### Table of elastic constant C33, shear modulus and mean nearest-neighbour distance, crystals that contain titanium

Listed: elastic constant C33, shear modulus and mean nearest-neighbour distance of 15 crystals that contain titanium. All values were calculated with MACE-MPA-0 in MACE.

| crystal | structure | C33 (GPa) | shear modulus (GPa) | mean nearest-neighbour distance (Å) |
|---|---|---|---|---|
| TiMnSb2 | P-3m1 | 83 | 36.11 | 2.74 |
| Ba2TiPbO6 | P4mm | 125 | 60.23 | 2.17 |
| Ti2InGe | P6_3/mmc | 148 | 28.34 | 2.61 |
| TiCdSO2 | P4/mmm | 149 | 56.74 | 2.19 |
| LiTiSnSbO6 | R3 | 165 | 37.47 | 2.04 |
| Ti2NiPtSn2 | R3m | 201 | 53.31 | 2.58 |
| Ti3Co3Si2Sn | P-62m | 270 | 68.13 | 2.40 |
| TiCo8Mo3 | P-4m2 | 276 | 76.47 | 2.45 |
| TiFe2Co2Ni7 | P-4m2 | 294 | 100.96 | 2.49 |
| Ti3Al2Mo3C4 | P3m1 | 296 | 120.41 | 2.21 |
| TiVMoN3 | P3m1 | 309 | 104.68 | 2.10 |
| TiTaCo9Mo | P4mm | 310 | 112.52 | 2.53 |
| La3Ti2AlO9 | P4/mmm | 316 | 92.00 | 2.09 |
| TiNb4CN4 | P3m1 | 638 | 119.16 | 2.21 |
| Ti2TaNbC4 | P4/mmm | 661 | 210.35 | 2.19 |

Of all entries, the shear modulus is highest for Ti2TaNbC4, at 210.35 GPa, and lowest for Ti2InGe, at 28.34 GPa. A tendency is seen for the elastic constant C33 to be higher in crystals whose shear modulus is higher. Against the tendency, the elastic constant C33 of Ba2TiPbO6 is lower than that of LiTiSnSbO6 (125 GPa against 165 GPa), although Ba2TiPbO6 has the higher shear modulus (60.23 GPa against 37.47 GPa). Split by whether they contain carbon, the crystals give mean shear moduli of 149.97 GPa (3 crystals) and 68.91 GPa (the rest).